The table below lists the effective hole mass, effective electron mass and minimum direct gap of 7 crystals that contain indium, as calculated with PW91 in SIESTA. All calculations were performed on structures previously relaxed with PBE. It should be noted that the mean atomic mass is taken from the formula rather than from the calculations.

```
crystal	hole mass (mₑ)	electron mass (mₑ)	mean atomic mass (u)	minimum direct gap (eV)
AlGa2InO6 (R3)	1.6	0.2	37.72	2.5
In3BiO6 (R3)	2.5	0.9	64.94	2.3
SrIn2S4 (Cccm)	0.9	0.3	63.64	2.3
YScInN3 (Imm2)	0.6	0.4	48.45	1.5
Al3GaInN5 (R3m)	0.7	0.2	33.55	1.3
Y3Sc2InN6 (P3m1)	0.4	0.3	46.29	1.0
AlGa5In2N8 (P3m1)	0.5	0.1	44.83	0.6
```

The largest effective hole mass in the table is found for In3BiO6 (2.5 mₑ), the smallest for Y3Sc2InN6 (0.4 mₑ). A larger minimum direct gap tends to go with a larger effective hole mass in this table. AlGa2InO6 and In3BiO6 run against this tendency. Although AlGa2InO6 has the larger minimum direct gap (2.5 eV, compared with 2.3 eV for In3BiO6), its effective hole mass of 1.6 mₑ is smaller than the 2.5 mₑ of In3BiO6. For the 4 crystals that contain nitrogen, the mean effective hole mass is 0.6 mₑ. For the remaining crystals it is 1.7 mₑ.